# Table of mean nearest-neighbour distance and energy above the bulk, single layers

This table holds calculated mean nearest-neighbour distance and energy above the bulk for 9 single layers. The calculations used PBE+D3(BJ) as implemented in VASP.

| crystal | mean nearest-neighbour distance (Å) | energy above the bulk (J/m²) |
|---|---|---|
| Zr2Hf2Te3Se5 | 2.72 | 0.452 |
| Zn2PBr | 2.37 | 0.301 |
| Hg2GeO4 | 1.84 | 0.852 |
| MoPI | 2.55 | 1.197 |
| GaAsP2 | 2.33 | 0.808 |
| VTe2 | 2.68 | 0.630 |
| W3Se2S4 | 2.44 | 0.570 |
| Ga2TeSe | 2.51 | 0.309 |
| ZrPtP2F2 | 2.15 | 0.343 |

For Zr2Hf2Te3Se5 the mean nearest-neighbour distance is 2.72 Å, the largest mean nearest-neighbour distance listed. For Hg2GeO4 it is 1.84 Å, the smallest mean nearest-neighbour distance listed. The energy above the bulk and the mean nearest-neighbour distance show no consistent connection here.